## Crystals with the fluorite structure compared by Fermi velocity, density of states near the Fermi level and lattice parameter a

Take 7 crystals with the fluorite structure. Their Fermi velocity, density of states near the Fermi level and lattice parameter a were worked out with r2SCAN in GPAW 26.7.0, and that is what the table shows. We didn't calculate the mean atomic mass. You can read it off the chemical formula.

| crystal | mean Fermi velocity (×10⁵ m/s) | DOS within 0.2 eV of the Fermi level (states/eV per atom) | a (Å) | mean atomic mass (u) |
|---|---|---|---|---|
| ZrBr2 | 1.39 | 2.2 | 6.73 | 84 |
| ScCl2 | 1.17 | 1.9 | 6.35 | 39 |
| FeCu2 | 4.15 | 0.7 | 5.56 | 61 |
| ScH2 | 5.92 | 0.2 | 4.76 | 16 |
| TaAl2 | 3.80 | 1.0 | 6.24 | 78 |
| NiPt2 | 3.38 | 0.7 | 5.73 | 150 |
| MnSi2 | 5.96 | 0.5 | 5.54 | 37 |

ZrBr2 comes out with the largest lattice parameter a in the table, 6.73 Å, while ScH2 has the smallest, 4.76 Å. Looking across the table, a higher density of states near the Fermi level tends to come with a larger lattice parameter a.